### Transverse speed of sound, elastic constant C12, elastic constant C11 and lattice parameter a of crystals of space group I-42m: calculated values

The values in the table are the transverse speed of sound, elastic constant C12, elastic constant C11 and lattice parameter a of 11 crystals of space group I-42m, each calculated with PET-MAD-S 1.6+D3(BJ) in UPET.

| crystal | transverse speed of sound (km/s) | C12 (GPa) | C11 (GPa) | a (Å) |
|---|---|---|---|---|
| AlCd2AgTe4 | 1.6 | 39.0 | 54.8 | 6.42 |
| AlAgHg2Te4 | 1.4 | 41.3 | 55.3 | 6.45 |
| CdAg2SiTe4 | 1.6 | 41.9 | 57.3 | 6.25 |
| AlCd2AgSe4 | 1.7 | 47.6 | 68.5 | 6.04 |
| Li2GaInS4 | 2.6 | 49.8 | 69.8 | 5.41 |
| GaCd2AgS4 | 1.9 | 58.2 | 81.0 | 5.82 |
| AlCd2AgS4 | 2.0 | 58.4 | 82.4 | 5.80 |
| GaCd2CuS4 | 2.2 | 59.6 | 84.4 | 5.53 |
| Cu2AgPSe4 | 1.9 | 60.7 | 87.5 | 5.76 |
| Zn2GaCuS4 | 2.7 | 65.7 | 104.3 | 5.33 |
| Be2GaCuS4 | 3.7 | 68.2 | 131.5 | 5.05 |

Among these crystals, AlAgHg2Te4 had the largest lattice parameter a, at 6.45 Å, and Be2GaCuS4 the smallest, at 5.05 Å. Where the transverse speed of sound was higher, the lattice parameter a was usually smaller. The tendency did not hold for AlCd2AgS4 and Cu2AgPSe4. Although AlCd2AgS4 had the higher transverse speed of sound, 2.0 km/s against 1.9 km/s, its lattice parameter a was larger (5.80 Å against 5.76 Å). Along the series AlCd2AgS4 5.80 Å, AlCd2AgSe4 6.04 Å, AlCd2AgTe4 6.42 Å, in which one element moved down a group of the periodic table, the lattice parameter a rose at every step. For the 3 crystals that contain tellurium, the average lattice parameter a was 6.37 Å. The remaining crystals averaged 5.59 Å.

Calculations of this kind did not show whether all of these crystals could actually be made, and some of them existed only on paper.